**Calculated mean nearest-neighbour distance and work function of films with (100) faces**

This table covers 10 films with (100) faces. For each, it gives the mean nearest-neighbour distance and work function, calculated with PBE in the unnamed code.

\begin{tabular}{lrrrr}
\hline
crystal & crystal structure & film & mean nearest-neighbour distance (Å) & work function (eV) \\
\hline
NbMnGe4(100) & – & 8 Å, Ge at the surface & 2.636 & 4.45 \\
Ta4Nb2SiC5(100) & – & 10 Å, Nb at the surface & 2.169 & 3.69 \\
Ru2SbP(100) & Pmn2\_1 & 4.7 Å & 2.385 & 4.59 \\
CoMo2S4(100) & C2/m & 11.3 Å & 2.280 & 3.85 \\
IrO2(100) & P4\_2/mnm & 9.1 Å & 1.963 & 6.27 \\
Ni2Ag15Pd3(100) & – & 10 Å, Ni at the surface & 2.759 & 4.43 \\
ZrAl3(100) & I4/mmm & 6.0 Å & 2.840 & 4.27 \\
Al2GaPtRu2(100) & Cmmm & 8.5 Å & 2.588 & 4.81 \\
Ti2NiSn(100) & Ama2 & 9.1 Å & 2.562 & 4.15 \\
Ti2N(100) & rutile & 5.0 Å & 2.020 & 3.34 \\
\hline
\end{tabular}

The largest work function in the table belongs to IrO2(100) (6.27 eV). The smallest work function belongs to Ti2N(100) (3.34 eV). Here, knowing the work function says little about the mean nearest-neighbour distance.